## Calculated band gap, refractive index and volume per atom of crystals of 5 elements

For 16 crystals of 5 elements, band gap, refractive index and volume per atom were computed with the unnamed plane-wave code at the PBEsol level and are collected below. Mean atomic mass is derived from composition, not from the calculations.

```
crystal	structure	band gap (eV)	mean atomic mass (u)	long-wavelength refractive index	volume per atom (Å³)
CaMg2ZnCd2Se6	Cm	1.5	71	2.415	27.39
CaMgGaAgSe4	I-4	1.3	70	2.500	27.06
Na2LiTaSe3S	Cm	2.7	63	1.652	38.24
BaSrZrSnO6	P4/nmm	4.4	53	2.124	13.98
Na2Li2AgBr2Cl3	Imm2	2.8	43	1.838	20.92
Li2AlInSeS3	P1	2.6	41	2.238	21.73
ZrHfSi3GeN8	Pm	2.2	38	2.415	12.42
RbKAlAgF6	F-43m	3.0	37	1.522	14.94
Mg4SiGeSn2N8	P1	2.0	34	2.319	12.54
K3NaTeSeO8	P3m1	2.8	34	1.633	16.72
Mg3Si2GeP3N3	P31m	1.6	28	2.738	16.04
Na2LiSc3N3Cl3	Cm	3.4	28	2.215	15.34
Sc3Al3GaB5N12	P31m	2.1	21	2.518	9.38
Ca2LiMg2B3N6	Fmmm	2.0	18	2.162	11.18
Na2H6SeSO10	P1	4.0	16	1.528	11.21
Li2H6SeSO10	P1	4.1	15	1.581	9.86
```

- Where the refractive index is higher, the band gap is usually smaller.
- This does not hold for BaSrZrSnO6 and RbKAlAgF6: BaSrZrSnO6 has the higher refractive index (2.124 against 1.522), but its band gap is larger (4.4 eV against 3.0 eV).
- A further exception is Na2LiSc3N3Cl3: its refractive index of 2.215 is higher than the 1.652 of Na2LiTaSe3S, yet its band gap of 3.4 eV is larger than that of Na2LiTaSe3S (2.7 eV).
- We find the lowest refractive index for RbKAlAgF6, 1.522, and the highest for Mg3Si2GeP3N3, 2.738.
- For BaSrZrSnO6 and Ca2LiMg2B3N6, the refractive indices almost coincide at 2.124 and 2.162, while the band gaps are 4.4 eV and 2.0 eV.
- On average, refractive index is 2.491 for the 3 crystals that contain germanium and 1.994 for the rest.

In general, PBEsol underestimates band gaps relative to measurement. These results do not establish that every crystal listed can be made, and some are known only from calculations.